### Comparing change in volume per atom and distance to the site's neighbours among nitrogen-doped crystals

The table below lists the change in volume per atom and distance to the site's neighbours of 12 nitrogen-doped crystals. All values were calculated with GFN1-xTB in tblite 0.8.0.

```
crystal,crystal structure,defect,change in volume (%),mean distance to neighbours (Å)
RuO2,Pa-3,"N-doped, cell of 48 atoms",0.2,1.915
AlP,zinc blende,"N-doped, cell of 32 atoms",-2.7,2.106
W4Se5S3,P3m1,"N-doped, cell of 36 atoms",-0.8,2.009
SiGe,Imm2,"N-doped, −1% biaxial strain in the (001) plane, cell of 32 atoms",-4.9,2.247
Ge,diamond,"N-doped, cell of 32 atoms",-2.6,2.319
PtS,P4_2/mmc,"N-doped, −1% biaxial strain in the (001) plane, cell of 32 atoms",-1.0,2.009
Al2Ga2As3P,P-4m2,"N-doped, cell of 32 atoms",-3.3,2.058
SiC,wurtzite,"N-doped, +1.5% biaxial strain in the (0001) plane, cell of 36 atoms",0.2,1.938
C,Fmmm,"N-doped, cell of 64 atoms",-0.4,1.396
InAs,zinc blende,"N-doped, cell of 32 atoms",-3.8,2.266
Al2AsP,P-4m2,"N-doped, cell of 32 atoms",-3.3,2.053
Ti8C5,R-3m,"N-doped, cell of 52 atoms",-0.2,2.119
```

- Of the crystals in the table, 3 contain carbon. Their mean change in volume per atom is -0.1 %, whereas the remaining crystals have a mean of -2.5 %.
- Broadly speaking, the distance to the site's neighbours decreases as the change in volume per atom increases in this set, so that a larger change in volume per atom generally means a smaller distance to the site's neighbours.
- The tendency does not hold for every pair. Compare N-doped Ti8C5 and N-doped PtS: N-doped Ti8C5 has the larger change in volume per atom (-0.2 % against -1.0 %), while its distance to the site's neighbours is larger (2.119 Å against 2.009 Å).
- One more exception can be observed. Here N-doped Ge shows a larger change in volume per atom than N-doped Al2Ga2As3P, with -2.6 % against -3.3 %, while the distance to the site's neighbours of N-doped Ge (2.319 Å) is larger than that of N-doped Al2Ga2As3P (2.058 Å).